The mean nearest-neighbour distance, lattice parameter c and formation energy of 7 crystals of space group Amm2 that contain sulfur were determined by PBE+D3 calculations in CP2K and are presented below.

```
crystal     mean nearest-neighbour distance (Å)    c (Å)  formation energy (eV/atom)
Zn3CdSeS3                                 2.390  11.1927                      -0.802
CuPS2                                     2.362  11.3259                       0.075
Zn2Cd2SeS3                                2.418  11.5430                      -0.771
ZnCd3SeS3                                 2.458  11.6972                      -0.730
Cd4SeS3                                   2.564  11.9096                      -0.689
CuSbS2                                    2.474  11.9530                      -0.105
CuBiS2                                    2.495  12.1924                      -0.197
```

Among the crystals considered, CuBiS2 has the largest lattice parameter c (12.1924 Å), while Zn3CdSeS3 has the smallest (11.1927 Å). In general, the mean nearest-neighbour distance is larger where the lattice parameter c is larger, although the relation is not strict. This tendency is not without exceptions. Although CuPS2 has the larger lattice parameter c (11.3259 Å against 11.1927 Å for Zn3CdSeS3), its mean nearest-neighbour distance of 2.362 Å is smaller than that of Zn3CdSeS3, 2.390 Å. For the 3 entries that contain zinc, the mean lattice parameter c amounts to 11.4776 Å, as against 11.8452 Å for the rest.